**Crystals of space group Imm2: calculated density of states near the Fermi level and minimum optical phonon frequency**

For 10 crystals of space group Imm2, the density of states near the Fermi level and minimum optical phonon frequency were calculated with PBEsol using the unnamed plane-wave code, and the results are collected in the table.

| crystal | DOS within 0.2 eV of the Fermi level (states/eV per atom) | min. optical phonon at Γ (cm⁻¹) |
|---|---|---|
| TiTaVC3 | 0.38 | 178.5 |
| TaNb3N4 | 0.20 | 155.0 |
| HfTaNbC3 | 0.29 | 141.4 |
| ScAu7Pt | 0.44 | 66.1 |
| In2BAs3 | 0.03 | 45.8 |
| Cu2SnTe3 | 0.15 | 45.4 |
| AlGa2SbN2 | 0.22 | 45.3 |
| Cu2SnO3 | 0.24 | −63.7 |
| Cu2GeO3 | 0.14 | −82.4 |
| Cs2NF | 1.33 | −140.1 |

The values did not reveal any clear link between the minimum optical phonon frequency and the density of states near the Fermi level. In this set, the minimum optical phonon frequency was highest for TiTaVC3, with 178.5 cm⁻¹, and lowest for Cs2NF, with −140.1 cm⁻¹. Splitting the table gave a mean minimum optical phonon frequency of 158.3 cm⁻¹ for the 3 crystals that contain tantalum and of −11.9 cm⁻¹ for the rest. In the table of phonon frequencies, negative values were used to mark imaginary frequencies. Any structure with such a value was taken to be unstable in the form given.